Table of volume per atom, density and Fermi velocity for crystals that contain phosphorus

For 12 crystals that contain phosphorus, the volume per atom, density and Fermi velocity were computed with LDA using Quantum ESPRESSO, and the results are collected in the following table. No calculation is involved in the mean atomic mass, which is determined by the formula.

```
crystal,structure,mean atomic mass (u),volume per atom (Å³),density (g/cm³),mean Fermi velocity (×10⁵ m/s)
SnP,rock salt,74.8,20.57,6.0,14.27
SnP,I4mm,74.8,21.21,5.9,13.79
AlP,WC type,29.0,16.15,3.0,11.39
GaP,WC type,50.3,16.66,5.0,10.73
BP,rock salt,20.9,9.78,3.5,10.66
GaP,rock salt,50.3,16.12,5.2,8.54
TaP,rock salt,106.0,15.45,11.4,7.42
WP,WC type,107.4,14.04,12.7,6.99
Hf2PC,R-3m,100.0,14.43,11.5,6.98
NbP,rock salt,61.9,15.56,6.6,6.93
AlP,rock salt,29.0,15.62,3.1,6.62
FeMoP2,P-3m1,53.4,12.56,7.1,3.33
```

The Fermi velocities range from 3.33 ×10⁵ m/s for FeMoP2 to 14.27 ×10⁵ m/s for SnP (rock salt). In general, the Fermi velocity is higher where the volume per atom is larger. Compare AlP (rock salt) and BP: the volume per atom is larger for AlP (rock salt) (15.62 Å³ against 9.78 Å³), whereas the Fermi velocity of AlP (rock salt) is lower (6.62 ×10⁵ m/s against 10.66 ×10⁵ m/s). This does not follow the tendency. In BP 10.66 ×10⁵ m/s, AlP (rock salt) 6.62 ×10⁵ m/s, GaP (rock salt) 8.54 ×10⁵ m/s, where one element is exchanged for successive members of the same group, the Fermi velocity follows no consistent direction.